### How crystals of space group Pm-3m compare in volume per atom and shear modulus

For 12 crystals of space group Pm-3m, we calculated the volume per atom and shear modulus with r2SCAN, using VASP, and gathered the results in the table.

<table>
<tr><th>crystal</th><th>volume per atom (Å³)</th><th>shear modulus (GPa)</th></tr>
<tr><td>Ti4CN3</td><td>9.664</td><td>217.9</td></tr>
<tr><td>TiGa3N4</td><td>9.680</td><td>119.3</td></tr>
<tr><td>HfTi3N4</td><td>10.127</td><td>190.7</td></tr>
<tr><td>Hf3CrN4</td><td>11.124</td><td>178.7</td></tr>
<tr><td>Zr3TiN4</td><td>11.546</td><td>164.6</td></tr>
<tr><td>Hf3TaC4</td><td>12.040</td><td>212.5</td></tr>
<tr><td>Sr3MgO4</td><td>15.750</td><td>66.4</td></tr>
<tr><td>Si</td><td>16.043</td><td>29.2</td></tr>
<tr><td>Ge</td><td>19.172</td><td>29.9</td></tr>
<tr><td>Na3AgO</td><td>19.244</td><td>24.9</td></tr>
<tr><td>K8Se3S</td><td>36.787</td><td>8.9</td></tr>
<tr><td>K4I3Cl</td><td>41.845</td><td>7.1</td></tr>
</table>

- Crystals with a higher shear modulus tend to have a smaller volume per atom, though not in every case.
- Compare Hf3TaC4 with TiGa3N4. Hf3TaC4 has a higher shear modulus, 212.5 GPa against 119.3 GPa, and still its volume per atom, at 12.040 Å³, is larger than that of TiGa3N4, at 9.680 Å³.
- Ti4CN3 has the highest shear modulus in the table, at 217.9 GPa, and K4I3Cl the lowest, at 7.1 GPa.
- On average, the shear modulus is 174.2 GPa for the 5 crystals that contain nitrogen and 54.1 GPa for the others.